**A computational survey of Poisson's ratio, bulk modulus and refractive index in crystals of space group C2/m**

We report the Poisson's ratio, bulk modulus and refractive index of 10 crystals of space group C2/m, calculated at the PBEsol level with VASP 6.6.1.

```
crystal      Poisson's ratio  bulk modulus (GPa)  long-wavelength refractive index
Ga2Si2O7              0.3522               185.2                             1.861
Mg2TiGeO6             0.3044               175.6                             2.199
ScAl2Ag3O6            0.3441               157.2                             2.472
Cs2LiGaH4F2           0.2590                23.0                             1.787
Li4BrCl3              0.2283                33.2                             1.790
Sc2AlInN4             0.2438               208.7                             2.905
Y2ScInN4              0.2475               179.3                             3.087
AlInO3                0.3144               156.4                             1.923
Sc4AlGaN6             0.2320               220.3                             3.082
Sc3Ga2N5              0.2483               211.2                             3.112
```

The highest refractive index in the table belongs to Sc3Ga2N5 (3.112), and the lowest to Cs2LiGaH4F2 (1.787). In broad terms, the refractive index tends to be higher where the bulk modulus is higher. Comparing Ga2Si2O7 with ScAl2Ag3O6 illustrates a departure from the trend. With a bulk modulus of 185.2 GPa against 157.2 GPa, Ga2Si2O7 might be expected to follow the pattern, yet its refractive index of 1.861 is lower than the 2.472 found for ScAl2Ag3O6. Despite an almost identical bulk modulus, at 157.2 GPa for ScAl2Ag3O6 and 156.4 GPa for AlInO3, the two crystals differ markedly in refractive index: 2.472 against 1.923. The 4 crystals that contain nitrogen have a mean refractive index of 3.046, compared with 2.005 for the remainder.